The formation energy and volume per atom in this table belong to 8 crystals of space group P-6m2 and result from calculations with PBEsol in VASP. You do not need a calculation for the mean atomic mass, since the formula already gives it.

| crystal | formation energy (eV/atom) | mean atomic mass (u) | volume per atom (Å³) |
|---|---|---|---|
| Ti2P4S | -0.1043 | 35.96 | 21.091 |
| Mg14AlSb | -0.0268 | 30.56 | 22.018 |
| Ge3Pb | 0.1950 | 106.27 | 26.964 |
| Y4P2O3 | -2.4996 | 51.73 | 17.769 |
| MgAl7 | 0.0271 | 26.65 | 16.876 |
| TaInSe2 | -0.6627 | 113.43 | 23.005 |
| Na4CaCS | 0.0449 | 25.16 | 21.497 |
| MgBe7 | 0.2555 | 10.92 | 9.572 |

As the mean atomic mass rises, the volume per atom tends to rise too. The tendency breaks for Y4P2O3 and Mg14AlSb. With 51.73 u against 30.56 u, the mean atomic mass of Y4P2O3 is higher, yet its volume per atom (17.769 Å³) is smaller than that of Mg14AlSb (22.018 Å³). Of all entries, Ge3Pb shows the largest volume per atom (26.964 Å³) and MgBe7 the smallest (9.572 Å³).